Calculations with rSCAN, carried out in GPAW 26.7.0, provided the density of states near the Fermi level, volume per atom, band gap and formation energy of the 8 crystals of three elements given in the table.

| crystal | structure | DOS within 0.2 eV of the Fermi level (states/eV per atom) | volume per atom (Å³) | band gap (eV) | formation energy (eV/atom) |
|---|---|---|---|---|---|
| Sc6Al2O | Fm-3m | 1.008 | 19.096 | 0.00 | -1.00 |
| CuRh2Sn | Heusler | 0.371 | 14.686 | 0.00 | -0.37 |
| SrPdAs | P6_3/mmc | 0.654 | 23.789 | 0.00 | -1.06 |
| ZnAlPd | half-Heusler | 0.389 | 16.985 | 0.00 | -0.43 |
| NiRh2Sn | Heusler | 1.173 | 14.561 | 0.00 | -0.26 |
| NbAlRu2 | Heusler | 0.045 | 14.552 | 0.00 | -0.73 |
| SrIrAs | P6_3/mmc | 0.768 | 23.286 | 0.00 | -0.78 |
| NiMoSi | half-Heusler | 0.439 | 14.430 | 0.00 | -0.03 |

- Of the crystals listed, SrPdAs has the largest volume per atom (23.789 Å³) and NiMoSi the smallest volume per atom (14.430 Å³).
- The volumes per atom and formation energies in the table are broadly anticorrelated: crystals with a larger volume per atom mostly show a lower formation energy.
- This trend is not followed by CuRh2Sn and NbAlRu2. For CuRh2Sn, the volume per atom is 14.686 Å³ and the formation energy is -0.37 eV/atom, while for NbAlRu2 they are 14.552 Å³ and -0.73 eV/atom. Thus the volume per atom of CuRh2Sn is larger, but its formation energy is higher.